Volume per atom and formation energy calculated for crystals of three elements

For 10 crystals of three elements we have calculated the volume per atom and formation energy with PBE, using VASP 6.6.1, and the results are collected in the following table. One column stands apart: the mean atomic mass is fixed by the formula and is not a result of the calculations.

| crystal | volume per atom (Å³) | mean atomic mass (u) | formation energy (eV/atom) |
|---|---|---|---|
| MnFe3P2 (Pm) | 11.3 | 47 | −0.51 |
| Ga2SiO5 (Pnnm) | 12.1 | 31 | −2.18 |
| TiAl2Co (R-3m) | 14.6 | 40 | −0.18 |
| Dy3Al2Ni6 (Im-3m) | 16.0 | 81 | −0.57 |
| NbFe2As12 (C2/c) | 18.5 | 74 | −0.17 |
| NaBiO2 (P6_3/mmc) | 19.5 | 66 | −1.13 |
| MnAg2Sn2 (Imma) | 21.2 | 102 | 0.15 |
| NdIn9Fe2 (P6/mmm) | 23.3 | 107 | 0.03 |
| La16Mn2Al11 (P-62m) | 27.9 | 91 | −0.27 |
| In2SbP (Pmm2) | 31.2 | 96 | −0.13 |

As a broad tendency, the crystals with the higher mean atomic mass are also those with the larger volume per atom, but the tendency admits exceptions. Exceptions exist, and Dy3Al2Ni6 and NaBiO2 provide one. Although Dy3Al2Ni6 has the higher mean atomic mass of the two, 81 u against 66 u, its volume per atom of 16.0 Å³ is smaller than that of NaBiO2, 19.5 Å³. Of all the crystals in the table, In2SbP has the largest volume per atom, 31.2 Å³, and MnFe3P2 the smallest, 11.3 Å³.